### The distance to the site's neighbours and change in volume per atom of point defects in crystals that contain tellurium from calculation

Using MACE and MACE-MPA-0, we determined the distance to the site's neighbours and change in volume per atom of 11 point defects in crystals that contain tellurium. The table summarizes these results.

```
crystal,crystal structure,defect,mean distance to neighbours (Å),change in volume (%)
PdTe,NiAs type,4.17% Bi,3.08,2.104
SrGa2Te2Se2,Cccm,"Sb-doped, cell of 28 atoms",2.68,1.221
MnTe2,Pa-3,6.25% Bi,2.85,0.972
Ge4Te3Se,Pmc2_1,6.25% Sb,2.73,0.935
In4Te3,R-3m,8.33% Cl,3.23,0.932
ZnCdTeSe,P3m1,"V-doped, cell of 32 atoms",2.67,0.819
InTe,I4/mcm,"Sb-doped, cell of 32 atoms",2.97,0.256
KLiTe,P4/nmm,"Sr-doped, cell of 24 atoms",3.47,-0.741
Ge2TeS,Pm,12.5% Sb,2.88,-0.858
GeTe,R3m,"Ru-doped, cell of 32 atoms",2.79,-3.153
CdCu2SnTe4,I-42m,12.5% S,2.47,-4.105
```

The extremes of the change in volume per atom were 2.104 % for PdTe with 4.17% Bi and -4.105 % for CdCu2SnTe4 with 12.5% S. The values gave no indication of a clear link between the distance to the site's neighbours and the change in volume per atom.